### Elastic constant C33 and shear modulus across crystals of space group R-3m

The table below lists the elastic constant C33 and shear modulus of 14 crystals of space group R-3m. All values were calculated with SevenNet-l3i5 in SevenNet 0.13.0.

| crystal | C33 (GPa) | shear modulus (GPa) |
|---|---|---|
| Hf3TiC4 | 434 | 175 |
| Zr2Hf2C3N | 396 | 139 |
| AlIn4N5 | 336 | 84 |
| CuRu3 | 458 | 79 |
| Mg2Sc3AlO8 | 264 | 72 |
| Ga3InCd2O8 | 278 | 50 |
| MgPtO2 | 592 | 48 |
| Ca4ZnO5 | 199 | 40 |
| Rh3Ge2Se2 | 236 | 30 |
| KYF4 | 71 | 27 |
| Co2Ni2RuSi10 | 240 | 26 |
| BaPbF4 | 93 | 24 |
| Sn2Te3Se | 28 | 8 |
| Cs4NbAlBr12 | 10 | 3 |

The shear modulus ranges from 3 GPa for Cs4NbAlBr12 to 175 GPa for Hf3TiC4. Where the shear modulus is higher, the elastic constant C33 is mostly higher too. AlIn4N5 and MgPtO2 run against this tendency. AlIn4N5 has the higher shear modulus (84 GPa against 48 GPa), yet its elastic constant C33 is lower (336 GPa against 592 GPa).

These calculations say nothing about whether every crystal listed can be made. Some of the crystals exist only on paper.